Calculations with r2SCAN in GPAW have now been completed for 9 crystals that contain oxygen, and the table presents the resulting band gaps. The structures used here were relaxed beforehand with PBE. The mean atomic mass is included for reference. It is obtained from the formula and does not depend on the calculations.

```
crystal	mean atomic mass (u)	band gap (eV)
ZnHgO2 (Cmmm)	74.49	0.0
ReWO6 (P4/mmm)	58.26	0.0
LaYO3 (P3m1)	55.16	4.5
InCuO2 (P4mm)	52.59	0.0
CdCo4HgO8 (F-43m)	48.34	1.4
K2NbBiO6 (Fm-3m)	47.61	0.6
ZrO2 (I4_1/amd)	41.07	4.5
SiO2 (P3_221)	20.03	6.4
Na2MgC2O6 (R-3)	17.30	5.2
```

The table shows a tendency for the band gap to decrease as the mean atomic mass increases, though not without exceptions. The comparison of LaYO3 with K2NbBiO6 runs against this tendency. Although the mean atomic mass of LaYO3 is higher, at 55.16 u compared with 47.61 u, its band gap of 4.5 eV is larger than the 0.6 eV of K2NbBiO6.

It remains outside the scope of such calculations to show whether all these crystals can be made, and some are known only on paper.